Point defects in crystals that contain silicon: calculated distance to the site's neighbours and change in volume per atom

Below are 13 point defects in crystals that contain silicon. Their distance to the site's neighbours and change in volume per atom come from PET-OMat-S calculations carried out in UPET.

\begin{tabular}{lrrrr}
\hline
crystal & crystal structure & defect & mean distance to neighbours (Å) & change in volume (\%) \\
\hline
Co4NiSi10 & R-3m & Ge-doped, cell of 45 atoms & 2.3710 & 0.59 \\
YSi3 & I4/mmm & Sn-doped, cell of 32 atoms & 2.7529 & 2.07 \\
Si5GeN8 & Pm & C-doped, cell of 42 atoms & 1.7972 & 0.79 \\
Pt2SiGe & Pmc2\_1 & Fe-doped, cell of 32 atoms & 2.6469 & -1.59 \\
Si3N4 & P6\_3/m & O-doped, cell of 42 atoms & 1.8142 & -0.04 \\
Si3Pb & R3m & 8.33\% As & 2.6481 & 1.38 \\
Hf3Si2 & P4/mbm & Ti-doped, cell of 30 atoms & 2.7271 & -0.77 \\
Si4Ge3Sn5 & P3m1 & Al-doped, cell of 36 atoms & 2.5935 & 0.07 \\
Si7Ge4C & Cm & 12.5\% Ga & 2.3942 & 0.04 \\
VCoSi & half-Heusler & Ge-doped, cell of 24 atoms & 2.3837 & 0.57 \\
Si3Ge & P-4m2 & Ga-doped, cell of 32 atoms & 2.4112 & 0.78 \\
TaSi3C4 & P3m1 & In-doped, cell of 32 atoms & 2.1585 & 3.29 \\
Si3Ge5Sn2 & R3m & 20\% C & 2.3018 & -10.17 \\
\hline
\end{tabular}

The change in volume per atom and the distance to the site's neighbours vary here without a clear connection. The change in volume per atom hardly separates C-doped Si5GeN8 from Ga-doped Si3Ge (0.79 % and 0.78 %), while the distance to the site's neighbours does: 1.7972 Å for C-doped Si5GeN8, 2.4112 Å for Ga-doped Si3Ge. Of all entries, In-doped TaSi3C4 has the largest change in volume per atom (3.29 %) and Si3Ge5Sn2 with 20% C has the smallest (−10.17 %).